## A look at volume per atom, band gap, effective hole mass and effective electron mass in crystals of space group P3m1 that contain nitrogen

Here 18 crystals of space group P3m1 that contain nitrogen are set side by side by their volume per atom, band gap, effective hole mass and effective electron mass. Every value was computed with PBEsol using VASP.

```
crystal     volume per atom (Å³)  band gap (eV)  hole mass (mₑ)  electron mass (mₑ)
Al4GaBN6                     9.9            3.5           0.837               0.319
Ga2B2PN3                    10.1            0.8           0.400               0.281
YAl3In2N6                   10.7            1.1           0.634               0.434
ScGa4BN6                    11.0            2.2           0.709               0.239
YAl5N6                      11.5            2.5           0.887               0.383
ScAlGa2N4                   11.8            2.6           0.783               0.254
YAl2GaN4                    12.4            1.9           0.826               0.231
YAl4InN6                    12.4            1.5           0.780               0.264
YAlGa2N4                    12.6            1.9           0.847               0.221
ScAl3In2N6                  12.7            0.8           0.580               0.217
Sc5In3N8                    13.8            0.9           0.251               0.192
YGa3In2N6                   13.8            0.6           0.362               0.105
ScAlIn2N4                   13.9            0.9           0.542               0.174
YAlIn2N4                    14.8            0.8           0.664               0.141
ScGaAsN                     17.9            0.5           0.213               0.652
LuCuIN                      19.3            1.2           0.506               0.478
Y2AsN                       24.0            1.1           1.304               0.299
La2AsN                      28.3            0.7           0.829               0.325
```

No consistent relation between the effective hole mass and the effective electron mass emerges from these values.